For each of 10 crystals that contain tantalum, the table lists the transverse speed of sound, Young's modulus and mean nearest-neighbour distance. These are computed values, obtained with EAM as implemented in LAMMPS.

| crystal | structure | transverse speed of sound (km/s) | Young's modulus (GPa) | mean nearest-neighbour distance (Å) |
|---|---|---|---|---|
| Ta3W4Mo | Pm | 2.61 | 299 | 2.63 |
| TaW4 | C2/m | 2.69 | 351 | 2.73 |
| TaWMo3 | Cm | 2.95 | 306 | 2.73 |
| Ta2Mo3 | R-3m | 2.74 | 258 | 2.74 |
| TiTaMo6 | P4/mmm | 3.19 | 275 | 2.75 |
| Ta2W3 | C2/m | 2.50 | 299 | 2.76 |
| TaMo | CsCl type | 2.51 | 230 | 2.79 |
| TaW | CsCl type | 2.39 | 271 | 2.79 |
| Ta8Au | I4/mmm | 1.91 | 164 | 2.84 |
| Ta7Ag | Im-3m | 2.01 | 169 | 2.87 |

Crystals with a larger mean nearest-neighbour distance mostly have a lower transverse speed of sound. The tendency does not hold for TiTaMo6 and Ta3W4Mo. With 2.75 Å against 2.63 Å, TiTaMo6 has the larger mean nearest-neighbour distance, but with 3.19 km/s against 2.61 km/s, its transverse speed of sound is higher. The highest transverse speed of sound in the table belongs to TiTaMo6, at 3.19 km/s. The lowest belongs to Ta8Au, at 1.91 km/s.